I calculated Grüneisen parameter, volume per atom and Poisson's ratio for 12 crystals that contain gold with PBEsol, using VASP. The results are collected in the table below.

| crystal | structure | Grüneisen parameter at 300 K | volume per atom (Å³) | Poisson's ratio |
|---|---|---|---|---|
| Li3AuO | Pm-3m | 1.20 | 11.922 | 0.2346 |
| Li2AgAu | Heusler | 2.06 | 14.551 | 0.3802 |
| Au3Pd | Cu3Au type | 2.78 | 16.340 | 0.4271 |
| Au3Pt | Cu3Au type | 2.91 | 16.467 | 0.4386 |
| Sc3Au2Pt | P-3m1 | 2.50 | 18.363 | 0.3534 |
| AuF | I4_1/amd | 0.28 | 18.429 | 0.3586 |
| ScAu | CsCl type | 2.28 | 18.913 | 0.3275 |
| LuAu2 | I4/mmm | 2.20 | 19.289 | 0.3269 |
| Au2Sn | I4/mmm | 3.26 | 19.375 | 0.3990 |
| Au2Bi | cubic Laves | 3.21 | 20.862 | 0.3920 |
| Y3Cu2Au | P-3m1 | 1.57 | 20.945 | 0.3088 |
| CaAuBi | half-Heusler | 1.85 | 26.787 | 0.2931 |

As a rule, the Grüneisen parameter is larger where the Poisson's ratio is higher, though not in every case. AuF and LuAu2 are an exception. AuF has the higher Poisson's ratio (0.3586 against 0.3269). Yet its Grüneisen parameter is smaller, at 0.28 against 2.20. The largest value of Poisson's ratio in this set, 0.4386, is that of Au3Pt. The smallest, 0.2346, is that of Li3AuO.